**Calculation of net spin moment per atom, density of states near the Fermi level and degree of spin polarisation near the Fermi level for crystals of four elements**

The table lists the net spin moment per atom, density of states near the Fermi level and degree of spin polarisation near the Fermi level of 14 crystals of four elements, as calculated with revTPSS in VASP 6.6.1. The crystal structures had been relaxed with r2SCAN before these calculations were made.

```
crystal      structure  net moment per atom (μB)  DOS within 0.2 eV of the Fermi level (states/eV per atom)  degree of spin polarisation (%)
AlCoCuIr          P3m1                     0.346                                                      0.869                             12.1
FeRuSb2O6           R3                     0.403                                                      0.607                             48.8
CoNiCuIr          P3m1                     0.742                                                      0.969                             38.4
Sc2FeRuO6           R3                     0.403                                                      0.446                             73.9
BaSrCo2O6       P4/mmm                     0.536                                                      0.716                             74.3
La2MnAlSe6       Fm-3m                     0.400                                                      0.190                             88.5
CoCu2SnSe4       I-42m                     0.363                                                      0.194                             26.7
Co3Pd2RuSi3       Amm2                     0.354                                                      0.587                             28.3
CoCuAgIr          P3m1                     0.611                                                      0.835                             43.3
FeRuBi2O6           R3                     0.405                                                      0.571                             45.6
Fe2CoNi3Pt2       Pmmm                     1.344                                                      0.568                             39.1
MnFe2NiPt2      P4/mmm                     1.856                                                      0.822                             54.7
MnFe2CoPt2      P4/mmm                     2.076                                                      0.492                             39.6
Cs2TiPCl         P-6m2                     0.377                                                      0.532                             82.2
```

No consistent trend of the net spin moment per atom with the density of states near the Fermi level could be identified in the table. The net spin moment per atom ranges from 0.346 μB for AlCoCuIr to 2.076 μB for MnFe2CoPt2.